**Data set: volume per atom and maximum atomic spin moment of crystals of space group Cmcm**

The table below covers 15 crystals of space group Cmcm and gives the volume per atom and maximum atomic spin moment of each. PBE calculations in VASP supply every value.

```
crystal,volume per atom (Å³),max. spin moment of an atom (μB)
CaGa3Ni2,16.59,0.00
Nb3Co4Si7,13.70,0.00
Ta2FeWB3,10.92,0.00
Cs2NiP2,30.65,0.00
BaCo3Pb6,24.73,0.00
Ga3Ni5Pb2,15.34,0.00
SrCr2Ga3,19.05,0.81
K2CoP2,24.95,0.82
Na2FeO4,14.23,1.26
Y5GaFe2Co3,19.68,1.62
Mg4InFe,20.77,2.35
Sr4Fe5P5,19.54,2.50
CaMn2Ga3,18.21,2.71
Mg2Mn2B,13.84,2.78
TaFeO4,13.57,4.03
```

The volume per atom varies without any clear dependence on the maximum atomic spin moment.